Refractive index and effective electron mass of crystals that contain aluminium

The following table gives calculated refractive index and effective electron mass for 10 crystals that contain aluminium. The calculations used PBE and were carried out in VASP.

| crystal | long-wavelength refractive index | electron mass (mₑ) |
|---|---|---|
| AlGa2InO6 (R3) | 2.08 | 0.23 |
| Al2InN3 (Cmc2_1) | 2.35 | 0.25 |
| Al4As3P (Pmm2) | 3.03 | 0.31 |
| Al4AsP3 (P-4m2) | 2.91 | 0.32 |
| Al3AsP2 (P3m1) | 2.93 | 0.33 |
| Al4GaP5 (R3m) | 2.93 | 0.34 |
| MgZnAl4O8 (F-43m) | 1.81 | 0.35 |
| Al2InN3 (P-3m1) | 2.60 | 0.35 |
| HfAl2SnO6 (P4/mmm) | 2.61 | 0.49 |
| LaScAl2O6 (Imm2) | 2.14 | 1.74 |

No clear trend links refractive index to effective electron mass in this set of crystals. The highest refractive index in the table belongs to Al4As3P, and the lowest refractive index belongs to MgZnAl4O8.